Calculated density, Fermi velocity and volume per atom of elemental crystals

The density, Fermi velocity and volume per atom shown below were computed for 13 elemental crystals using AM05 in VASP.

| crystal | structure | density (g/cm³) | mean Fermi velocity (×10⁵ m/s) | volume per atom (Å³) |
|---|---|---|---|---|
| Rb | bcc | 1.6 | 7.4 | 91.2 |
| Sc | hcp | 3.1 | 2.4 | 23.8 |
| Ti | P6/mmm | 4.8 | 2.4 | 16.4 |
| As | Pm-3m | 6.4 | 16.8 | 19.4 |
| Nb | fcc | 8.4 | 4.9 | 18.3 |
| Co | bcc | 9.3 | 3.0 | 10.5 |
| Ag | R-3m | 10.7 | 12.9 | 16.7 |
| Pd | I4/mmm | 12.1 | 4.3 | 14.6 |
| Pd | bcc | 12.1 | 4.9 | 14.6 |
| Ru | bcc | 12.3 | 3.8 | 13.7 |
| W | P6/mmm | 19.1 | 3.8 | 16.0 |
| W | fcc | 19.2 | 4.9 | 15.9 |
| Os | hcp | 22.9 | 8.0 | 13.8 |

Of all entries, Rb shows the largest volume per atom and Co the smallest. In most cases, a crystal with a higher density than another has a smaller volume per atom. Among the departures from this tendency is W (P6/mmm). Its density of 19.1 g/cm³ exceeds the 9.3 g/cm³ of Co, whereas its volume per atom (16.0 Å³) is larger than the 10.5 Å³ found for Co. It may seem surprising that W (P6/mmm) is denser than Co while having more volume per atom. The explanation is the mean atomic mass: 183.8 u for W (P6/mmm) against 58.9 u for Co. As density equals mean atomic mass divided by volume per atom, the heavier atoms settle the comparison.